Mean nearest-neighbour distance and surface energy computed for films with (001) faces

Listed below are the mean nearest-neighbour distance and surface energy of 8 films with (001) faces, as calculated using PBEsol and the GPAW code.

```json
[
  {"crystal": "PbS(001)", "crystal structure": "rock salt", "film": "17.7 Å", "mean nearest-neighbour distance (Å)": 2.7678, "surface energy (J/m²)": 0.234},
  {"crystal": "ZrAs2(001)", "crystal structure": "Pnma", "film": "4.5 Å", "mean nearest-neighbour distance (Å)": 2.6216, "surface energy (J/m²)": 1.237},
  {"crystal": "AlPt(001)", "crystal structure": "P2_13", "film": "9.7 Å", "mean nearest-neighbour distance (Å)": 2.5427, "surface energy (J/m²)": 1.657},
  {"crystal": "WMo2Si6(001)", "crystal structure": "C222", "film": "13.2 Å", "mean nearest-neighbour distance (Å)": 2.5081, "surface energy (J/m²)": 2.199},
  {"crystal": "PtGe2(001)", "crystal structure": "Pnnm", "film": "11.7 Å", "mean nearest-neighbour distance (Å)": 2.4624, "surface energy (J/m²)": 1.199},
  {"crystal": "ZrTiSi4(001)", "crystal structure": "P2/c", "film": "4.3 Å", "mean nearest-neighbour distance (Å)": 2.4610, "surface energy (J/m²)": 2.025},
  {"crystal": "Al4Ni3(001)", "crystal structure": "C2/m", "film": "13.6 Å", "mean nearest-neighbour distance (Å)": 2.3833, "surface energy (J/m²)": 1.621},
  {"crystal": "SnC(001)", "crystal structure": "rock salt", "film": "4.7 Å", "mean nearest-neighbour distance (Å)": 2.3114, "surface energy (J/m²)": 0.949}
]
```

Of all entries, PbS(001) shows the largest mean nearest-neighbour distance, 2.7678 Å, and SnC(001) the smallest, 2.3114 Å. No clear relation between the surface energy and the mean nearest-neighbour distance is apparent in these data.